### Calculated band gaps of crystals that contain yttrium

Using VASP 6.6.1 with G0W0@PBEsol, I obtained the band gaps of 14 crystals that contain yttrium, listed in the table below. The crystal structures had been relaxed with r2SCAN before these calculations. Note on the mean atomic mass: it follows from the formula and does not depend on the calculations.

| crystal | structure | band gap (eV) | mean atomic mass (u) |
|---|---|---|---|
| Na3YF6 | Fm-3m | 9.066 | 27.2 |
| Y2Ti2O7 | C2/m | 6.128 | 35.0 |
| YZn2InSi2N6 | P1 | 2.958 | 39.6 |
| YInF6 | P4/mmm | 8.307 | 39.7 |
| YGa3Cu4O8 | C2/m | 2.038 | 42.5 |
| YGaCu2O4 | Imm2 | 2.314 | 43.7 |
| Y3AlN4 | Pm | 2.479 | 43.7 |
| Y3GaCu4O8 | C2/m | 2.528 | 44.9 |
| YCuO2 | P6_3/mmc | 3.793 | 46.1 |
| YGaN2 | P-4m2 | 1.242 | 46.7 |
| Y3AlInN5 | Cm | 2.090 | 47.9 |
| YN | rock salt | 0.714 | 51.5 |
| YScIn2N4 | Cm | 1.741 | 52.4 |
| YTlS2 | R-3m | 2.220 | 89.4 |

There is a general tendency for the mean atomic mass to be lower when the band gap is larger. This does not hold for YCuO2 and YGa3Cu4O8. Although the band gap of YCuO2 is larger (3.793 eV compared with 2.038 eV), its mean atomic mass of 46.1 u is higher than the 42.5 u of YGa3Cu4O8.